**Effective electron mass, effective hole mass and band gap of selected crystals of three elements**

The effective electron mass, effective hole mass and band gap of 11 crystals of three elements were determined by PBEsol calculations in FLEUR MaX-R8.1 and are presented below. The crystal structures entering these calculations had been optimized with LDA.

| crystal | electron mass (mₑ) | hole mass (mₑ) | band gap (eV) |
|---|---|---|---|
| Zr2SN2 (P6_3/mmc) | 0.419 | 0.4 | 0.5 |
| Ca4SiBr4 (P-43m) | 0.186 | 0.5 | 0.5 |
| Zn2TeSe (P3m1) | 0.102 | 0.2 | 0.6 |
| AlAuO2 (R-3m) | 0.584 | 0.4 | 0.7 |
| TiSiO4 (Cmmm) | 0.825 | 1.7 | 1.1 |
| CsPbBr3 (cubic perovskite) | 0.173 | 0.1 | 1.2 |
| MgZnSe2 (R3m) | 0.130 | 0.3 | 1.7 |
| Tl2TeCl6 (Fm-3m) | 0.435 | 5.7 | 2.2 |
| CsCaH3 (cubic perovskite) | 0.423 | 0.7 | 2.8 |
| HfGeO4 (I-4m2) | 0.505 | 3.4 | 3.3 |
| NaLaO2 (R-3m) | 0.453 | 1.2 | 4.1 |

A larger effective hole mass is, for the most part, accompanied by a larger effective electron mass. One departure from the trend concerns Tl2TeCl6 and AlAuO2: the effective hole mass of Tl2TeCl6 is larger (5.7 mₑ versus 0.4 mₑ), yet its effective electron mass (0.435 mₑ) is smaller than that of AlAuO2 (0.584 mₑ). Of all entries, Tl2TeCl6 shows the largest effective hole mass, 5.7 mₑ, whereas the effective hole mass of CsPbBr3, 0.1 mₑ, is the smallest.